Crystals that contain selenium: volume per atom and minimum direct gap

All values in the table are calculated results: the volume per atom and minimum direct gap of 11 crystals that contain selenium, obtained with r2SCAN+D3(BJ)-ATM in the unnamed plane-wave code.

```
crystal             volume per atom (Å³)  minimum direct gap (eV)
In2Ag2SeS3 (C2)                    25.09                      0.7
SnSeS (P2/m)                       24.95                      1.3
In3BiTe5Se (Cm)                    30.89                      0.5
CaSe (rock salt)                   25.71                      3.4
MgCdSe2 (I-42d)                    27.16                      2.2
GaSe (P6_3mc)                      24.75                      1.5
ZnCdTeSe (Pmm2)                    28.25                      1.0
Al2SeS2 (P-3m1)                    22.37                      1.1
Na2LiCuSe2 (P-6m2)                 19.35                      0.8
InSe (P-6m2)                       29.75                      0.8
BeCdTeSe (Pmm2)                    25.08                      1.5
```

We looked for a link between the minimum direct gap and the volume per atom, but in this table there is no clear one. For the 3 crystals in the table that contain indium, the mean volume per atom comes to 28.58 Å³. For all the others it is 24.70 Å³. In3BiTe5Se comes out with the largest volume per atom in the table, 30.89 Å³, while Na2LiCuSe2 has the smallest, 19.35 Å³.